Using GPAW, PBE+D3(BJ) calculations were carried out for 6 point defects in crystals that contain selenium. The table holds their calculated distance to the site's neighbours and change in volume per atom.

| crystal | crystal structure | defect | mean distance to neighbours (Å) | change in volume (%) |
|---|---|---|---|---|
| Sn2SeS3 | P3m1 | 16.7% I | 3.096 | 6.18 |
| Pt2Se3S | P3m1 | 16.7% I | 2.781 | 5.48 |
| Hf3Se2S4 | P-3m1 | 6.25% As | 2.666 | -0.75 |
| Zr2HfSe6 | P-3m1 | 25% Nb | 2.639 | -2.47 |
| Ga4TeSe3 | P3m1 | 8.33% As | 2.444 | -0.26 |
| W4Te3Se5 | P3m1 | 20% P | 2.397 | -1.37 |

The distance to the site's neighbours was largest for Sn2SeS3 with 16.7% I, with 3.096 Å, and smallest for W4Te3Se5 with 20% P, with 2.397 Å. Crystals with a larger change in volume per atom mostly had a larger distance to the site's neighbours as well.

Ga4TeSe3 with 8.33% As and Hf3Se2S4 with 6.25% As went against this tendency. Ga4TeSe3 with 8.33% As had the larger change in volume per atom (-0.26 % against -0.75 %), yet its distance to the site's neighbours (2.444 Å) was smaller than that of Hf3Se2S4 with 6.25% As (2.666 Å). The mean distance to the site's neighbours was 2.848 Å for the 3 crystals that contain sulfur and 2.493 Å for all other entries.